The table below lists the density of states near the Fermi level and defect formation energy of 10 carbon interstitials, calculated with PBEsol in Quantum ESPRESSO 7.5.

\begin{tabular}{lrrrr}
\hline
crystal & crystal structure & defect & DOS within 0.4 eV of the Fermi level (states/eV per atom) & defect formation energy (eV) \\
\hline
Si & I4\_1/amd & C interstitial, cell of 33 atoms & 0.37 & 2.1 \\
Zr3CN & R-3 & C interstitial, cell of 31 atoms & 0.51 & -1.5 \\
CoNi2Si6 & Immm & C interstitial, cell of 37 atoms & 0.21 & 4.0 \\
LaZnPd2 & P6\_3/mmc & C interstitial, cell of 33 atoms & 0.45 & 2.3 \\
Ba & bcc & C interstitial, cell of 33 atoms & 1.45 & 2.1 \\
ZrN & NiAs type & C interstitial, cell of 37 atoms & 0.27 & 4.6 \\
ZrHf4N5 & R-3m & C interstitial, cell of 31 atoms & 0.28 & 4.7 \\
Hf5C4N & R-3m & C interstitial, cell of 31 atoms & 0.20 & 4.6 \\
BaPtSi3 & I4mm & C interstitial, cell of 26 atoms & 0.33 & 1.7 \\
MoN & P6\_3/mmc & C interstitial, cell of 33 atoms & 0.36 & 3.6 \\
\hline
\end{tabular}

The highest defect formation energy in the table belongs to the C interstitial in ZrHf4N5, at 4.7 eV. The lowest belongs to the C interstitial in Zr3CN, at -1.5 eV. There is a general tendency for the defect formation energy to be lower in crystals whose density of states near the Fermi level is higher. Comparing the C interstitial in LaZnPd2 with the C interstitial in BaPtSi3 gives a counterexample. The density of states near the Fermi level is higher for the C interstitial in LaZnPd2 (0.45 states/eV per atom against 0.33 states/eV per atom), while the defect formation energy is higher (2.3 eV against 1.7 eV). The defects are neutral, and their energies refer to atoms exchanged with the pure elements.